This table brings together 11 films with (111) faces that contain nickel and reports their mean nearest-neighbour distance and surface energy, which we compute with MACE-MPA-0 in MACE.

| crystal | crystal structure | film | mean nearest-neighbour distance (Å) | surface energy (J/m²) |
|---|---|---|---|---|
| Cd3Ni(111) | Cu3Au type | 7.1 Å | 2.841 | 0.506 |
| Al3Ni(111) | Cu3Au type | 11.1 Å | 2.602 | 0.670 |
| TiNi3(111) | Cu3Au type | 6.2 Å | 2.550 | 1.913 |
| Ni3Pt(111) | Cu3Au type | 8.3 Å | 2.542 | 1.857 |
| GaNi3(111) | Cu3Au type | 8.1 Å | 2.516 | 1.830 |
| Ti2Ni(111) | antifluorite | 16.9 Å | 2.498 | 1.392 |
| Ni(111) | fcc | 10.2 Å | 2.490 | 2.614 |
| Ni3Pd(111) | Cu3Au type | 4.2 Å | 2.471 | 1.636 |
| FeNi3(111) | Cu3Au type | 10.2 Å | 2.461 | 2.299 |
| NiSi2(111) | fluorite | 15.6 Å | 2.327 | 1.139 |
| Ni2Si(111) | antifluorite | 9.1 Å | 2.266 | 1.429 |

We find no clear connection between the mean nearest-neighbour distance and the surface energy among these crystals. With almost equal mean nearest-neighbour distance (2.498 Å for Ti2Ni(111), 2.490 Å for Ni(111)), the two crystals still reach quite different values of surface energy, 1.392 J/m² and 2.614 J/m².